Films that contain lithium: work function, density of states near the Fermi level and surface energy

Quantum ESPRESSO was used with LDA for all entries. The table holds work function, density of states near the Fermi level and surface energy. It covers 8 films that contain lithium.

```json
[
  {"crystal": "Li3AlMo2O6(100)", "crystal structure": "C2/m", "film": "9.0 Å", "work function (eV)": 4.36, "DOS within 0.2 eV of the Fermi level (states/eV per atom)": 0.34, "surface energy (J/m²)": 2.66},
  {"crystal": "LiZrSiP(100)", "crystal structure": "P4/nmm", "film": "7.1 Å", "work function (eV)": 4.24, "DOS within 0.2 eV of the Fermi level (states/eV per atom)": 0.43, "surface energy (J/m²)": 2.12},
  {"crystal": "LiCd(110)", "crystal structure": "Fd-3m", "film": "9.2 Å", "work function (eV)": 4.16, "DOS within 0.2 eV of the Fermi level (states/eV per atom)": 0.33, "surface energy (J/m²)": 0.89},
  {"crystal": "Li2CuO2(010)", "crystal structure": "Immm", "film": "3.6 Å", "work function (eV)": 3.05, "DOS within 0.2 eV of the Fermi level (states/eV per atom)": 0.13, "surface energy (J/m²)": 0.76},
  {"crystal": "LiInO(110)", "crystal structure": "P4/mmm", "film": "4.1 Å", "work function (eV)": 4.06, "DOS within 0.2 eV of the Fermi level (states/eV per atom)": 0.19, "surface energy (J/m²)": 0.68},
  {"crystal": "LiHg3(0001)", "crystal structure": "P6_3/mmc", "film": "4.7 Å", "work function (eV)": 4.24, "DOS within 0.2 eV of the Fermi level (states/eV per atom)": 0.42, "surface energy (J/m²)": 0.62},
  {"crystal": "LiMg2Sn(010)", "crystal structure": "Cm", "film": "8.1 Å", "work function (eV)": 3.76, "DOS within 0.2 eV of the Fermi level (states/eV per atom)": 0.22, "surface energy (J/m²)": 0.60},
  {"crystal": "LiFeS2(10-10)", "crystal structure": "P-3m1", "film": "5.8 Å", "work function (eV)": 5.09, "DOS within 0.2 eV of the Fermi level (states/eV per atom)": 0.41, "surface energy (J/m²)": 0.55}
]
```

The density of states near the Fermi level and the work function tend to rise together. A higher density of states near the Fermi level usually comes with a larger work function. Some crystals may not follow. An exception is LiZrSiP(100) compared with LiFeS2(10-10). Its density of states near the Fermi level is higher: 0.43 states/eV per atom versus 0.41 states/eV per atom. Its work function is smaller: 4.24 eV versus 5.09 eV. Averages help here. The 3 crystals that contain oxygen reach a mean density of states near the Fermi level of 0.22 states/eV per atom. The rest give a mean of 0.36 states/eV per atom.